# Calculated lattice parameter a and elastic constant C11 of crystals with the rock-salt structure

This table holds lattice parameter a and elastic constant C11 for 7 crystals with the rock-salt structure. The calculations used rVV10 as implemented in VASP.

| crystal | a (Å) | C11 (GPa) |
|---|---|---|
| VC | 4.1864 | 609.2 |
| TiC | 4.3585 | 500.2 |
| TaC | 4.5115 | 684.6 |
| HfC | 4.6786 | 494.6 |
| ZrC | 4.7415 | 445.4 |
| ThN | 5.2248 | 317.0 |
| LaN | 5.3425 | 207.1 |

TaC has the highest elastic constant C11, at 684.6 GPa. LaN has the lowest elastic constant C11, at 207.1 GPa. Crystals with a higher elastic constant C11 mostly have a smaller lattice parameter a. TaC is an exception. Its elastic constant C11 is higher than that of VC (684.6 GPa against 609.2 GPa), but its lattice parameter a is larger (4.5115 Å against 4.1864 Å). Going down the group, the elastic constant C11 goes up and down: TiC 500.2 GPa, ZrC 445.4 GPa, HfC 494.6 GPa.